Table of density and minimum optical phonon frequency, crystals that contain tin

Calculated density and minimum optical phonon frequency for 8 crystals that contain tin follow. Method: MACE-MPA-0, program: MACE 0.3.16.

```json
[
  {"crystal": "Mn2FeSn", "structure": "Ama2", "density (g/cm³)": 8.33, "min. optical phonon at Γ (cm⁻¹)": 80.5},
  {"crystal": "Mn3Ga2Co6Sn", "structure": "P-3m1", "density (g/cm³)": 8.68, "min. optical phonon at Γ (cm⁻¹)": 86.7},
  {"crystal": "ZnSn5O6", "structure": "Cm", "density (g/cm³)": 5.40, "min. optical phonon at Γ (cm⁻¹)": 38.8},
  {"crystal": "Ge2Sn2Te3Se", "structure": "P4/mmm", "density (g/cm³)": 6.11, "min. optical phonon at Γ (cm⁻¹)": -99.3},
  {"crystal": "Zn4SnO5", "structure": "Imm2", "density (g/cm³)": 5.60, "min. optical phonon at Γ (cm⁻¹)": 48.3},
  {"crystal": "CuAgPtSn", "structure": "F-43m", "density (g/cm³)": 11.92, "min. optical phonon at Γ (cm⁻¹)": 80.9},
  {"crystal": "NbSn2BiO6", "structure": "P4/mmm", "density (g/cm³)": 6.83, "min. optical phonon at Γ (cm⁻¹)": -220.8},
  {"crystal": "MgSnP2", "structure": "I-42d", "density (g/cm³)": 3.38, "min. optical phonon at Γ (cm⁻¹)": 82.7}
]
```

Of all entries, CuAgPtSn shows the highest density (11.92 g/cm³) and MgSnP2 the lowest (3.38 g/cm³). In this set, density does not follow minimum optical phonon frequency in any clear way. Mn2FeSn and CuAgPtSn have nearly the same minimum optical phonon frequency (80.5 cm⁻¹, 80.9 cm⁻¹) but clearly different density (8.33 g/cm³, 11.92 g/cm³).

Negative entries in the phonon table stand for imaginary frequencies. Where one appears, the structure is not stable in this form.